Calculated ionisation energy, electron affinity and minimum direct gap of films with (110) faces

Here we compare 10 films with (110) faces by their ionisation energy, electron affinity and minimum direct gap. The values are not measured but calculated, with revPBE in SIESTA 5.4.2. All structures had first been relaxed with PBEsol, and the calculations were then done on them.

| crystal | crystal structure | film | ionisation energy (eV) | electron affinity (eV) | minimum direct gap (eV) |
|---|---|---|---|---|---|
| ScInN2(110) | P4/mmm | 9.1 Å | 3.556 | 3.3 | 0.660 |
| ScN(110) | – | 10 Å, Sc at the surface | 2.808 | 2.4 | 0.805 |
| GaP(110) | zinc blende | 5.8 Å | 5.228 | 4.8 | 0.865 |
| Sc4InN5(110) | C2/m | 12.1 Å | 3.411 | 2.4 | 0.974 |
| InSb(110) | zinc blende | 9.2 Å | 4.369 | 3.5 | 1.006 |
| InAs(110) | zinc blende | 8.6 Å | 4.764 | 3.7 | 1.083 |
| CdGeP2(110) | I-42d | 10.1 Å | 5.169 | 4.2 | 1.143 |
| BN(110) | – | 8 Å, B at the surface | 6.451 | 4.0 | 3.069 |
| Lu2Si2O7(110) | C2/m | 5.3 Å | 6.102 | 2.3 | 3.820 |
| HfSiO4(110) | I4_1/amd | 4.7 Å | 7.599 | 3.4 | 4.165 |

As a rule, though not always, the crystals whose ionisation energy is higher are also those whose minimum direct gap is larger. The tendency has exceptions. One is GaP(110), which has a higher ionisation energy than InSb(110) (5.228 eV against 4.369 eV) but a minimum direct gap of 0.865 eV, smaller than the 1.006 eV of InSb(110).